The table lists the maximum atomic spin moments of 8 crystals of three elements, calculated with vdW-DF-cx in SIESTA. Structural relaxation had been carried out beforehand with PBE, and those structures were used without change. The mean atomic mass was not calculated but followed directly from the formula of each crystal.

```
crystal,mean atomic mass (u),max. spin moment of an atom (μB)
MnNi5Pd6 (P4/mmm),82,3.9
AlFeCo2 (Heusler),50,2.8
Ta3Mn3Sb2 (Pmm2),119,2.3
MnFeNi (I4mm),56,2.0
MnFeCo (I4mm),57,1.7
TaRuO4 (P2_1/c),58,0.6
SrCo2As2 (I4/mmm),71,0.5
Nb2CoCu (P4/mmm),77,0.1
```

Among these crystals, the maximum atomic spin moment reached its maximum of 3.9 μB for MnNi5Pd6 and its minimum of 0.1 μB for Nb2CoCu. No clear relation between the mean atomic mass and the maximum atomic spin moment was found in this table. The mean maximum atomic spin moment was 2.5 μB among the 4 crystals that contain manganese and 1.0 μB among those that did not.